Phosphorus-doped crystals that contain oxygen compared by maximum atomic spin moment, gap between filled and empty levels and substitution energy

The table below lists the maximum atomic spin moment, gap between filled and empty levels and substitution energy of 11 phosphorus-doped crystals that contain oxygen, all calculated with PBE in Quantum ESPRESSO 7.5.

| crystal | crystal structure | defect | max. spin moment of an atom (μB) | gap between filled and empty levels (eV) | substitution energy (eV) |
|---|---|---|---|---|---|
| LaTaO4 | Cmc2_1 | P-doped, cell of 24 atoms | 0.38 | 0.586 | 6.875 |
| V2Cd2O7 | C2/m | P-doped, cell of 33 atoms | 0.34 | 0.327 | 5.951 |
| BaTiO3 | Amm2 | P-doped, cell of 30 atoms | 0.37 | 0.796 | 6.594 |
| GeO2 | P4_2/mnm | P-doped, cell of 24 atoms | 0.37 | 0.000 | 6.375 |
| Sr2HfTiO6 | I4/m | P-doped, cell of 40 atoms | 0.34 | 0.677 | 7.186 |
| SiO2 | C2 | P-doped, cell of 24 atoms | 0.36 | 1.498 | 5.474 |
| MgGe2O5 | Pc | P-doped, cell of 32 atoms | 0.34 | 0.580 | 4.888 |
| GaInO3 | P6_3/mmc | P-doped, cell of 30 atoms | 0.31 | 0.090 | 5.527 |
| TaNbO5 | Pm | P-doped, cell of 28 atoms | 0.44 | 0.713 | 5.673 |
| MgO | R-3m | P-doped, −2.4% biaxial strain in the (111) plane, cell of 32 atoms | 0.32 | 0.000 | 10.121 |
| Al2O3 | R-3c | P-doped, cell of 40 atoms | 0.30 | 0.858 | 9.746 |

Sorting the crystals by maximum atomic spin moment does not bring any order into the substitution energy. No crystal in the table exceeds P-doped TaNbO5 in maximum atomic spin moment (0.44 μB), and none falls below P-doped Al2O3 (0.30 μB).

We treat the defects as neutral, and the defect energies are given for exchange of atoms with the pure elements.